Films with (110) faces: work function and density of states near the Fermi level

Here are calculated values for 10 films with (110) faces, covering work function and density of states near the Fermi level, obtained with PBEsol using VASP 6.6.1. The geometries used here come from an earlier relaxation with PBE.

```
crystal       crystal structure    film  work function (eV)  DOS within 0.2 eV of the Fermi level (states/eV per atom)
FeRh(110)             CsCl type  12.8 Å                 4.9                                                       0.92
InSn(110)                P4/mmm   7.0 Å                 4.1                                                       0.47
GaCo(110)             CsCl type   8.2 Å                 4.9                                                       0.81
VAl(110)                 P4/mmm   7.6 Å                 4.3                                                       0.79
Mo(110)                     bcc  20.1 Å                 4.7                                                       0.78
CoNiMo2(110)               Pmmm   6.5 Å                 5.0                                                       1.36
Pd(110)                     fcc  12.5 Å                 4.9                                                       2.34
NiSiGe(110)        half-Heusler   7.9 Å                 4.7                                                       0.30
MgIn(110)                P4/mmm  13.9 Å                 4.0                                                       0.48
ZrN(110)              rock salt   9.8 Å                 2.8                                                       0.36
```

Crystals with a larger work function tend to have a higher density of states near the Fermi level as well, though the trend is not strict. One pair that goes against the trend is NiSiGe(110) and MgIn(110). The work function is 4.7 eV for NiSiGe(110) and 4.0 eV for MgIn(110), while the density of states near the Fermi level is 0.30 states/eV per atom and 0.48 states/eV per atom, so the density of states near the Fermi level of NiSiGe(110) is lower despite its larger work function. Looking at the density of states near the Fermi level, the extremes are Pd(110) at 2.34 states/eV per atom and NiSiGe(110) at 0.30 states/eV per atom.